The table lists 10 crystals of space group P-3m1 with their density and volume per atom. We calculated these values with PBE, using the unnamed code. The calculations do not produce the mean atomic mass. We obtain it from the formula of each crystal.

```
crystal   density (g/cm³)  volume per atom (Å³)  mean atomic mass (u)
Pt3I2               12.65                 22.03                 167.8
Cd5O2                7.92                 17.79                  84.9
Mo3H2                8.71                 11.05                  58.0
Sr2Cl3               3.33                 28.11                  56.3
Zn3Cl2               3.99                 22.24                  53.4
Li2Br3               3.50                 24.06                  50.7
Ga2P3                4.20                 18.39                  46.5
TiAl3Ni2             4.97                 13.71                  41.0
Rb2H3                2.28                 25.30                  34.8
NaMg2Si2             1.92                 22.16                  25.6
```

- Crystals with a larger volume per atom tend to have a lower density. The trend is not strict.
- Pt3I2 and TiAl3Ni2 run against this trend. Pt3I2 has the larger volume per atom (22.03 Å³ against 13.71 Å³). Yet its density is higher (12.65 g/cm³ against 4.97 g/cm³).
- Density is mean atomic mass over volume per atom. For Pt3I2, the volume per atom is larger than for TiAl3Ni2, but the mean atomic mass is also larger, 167.8 u against 41.0 u. The mass difference dominates. Hence Pt3I2 is the denser crystal.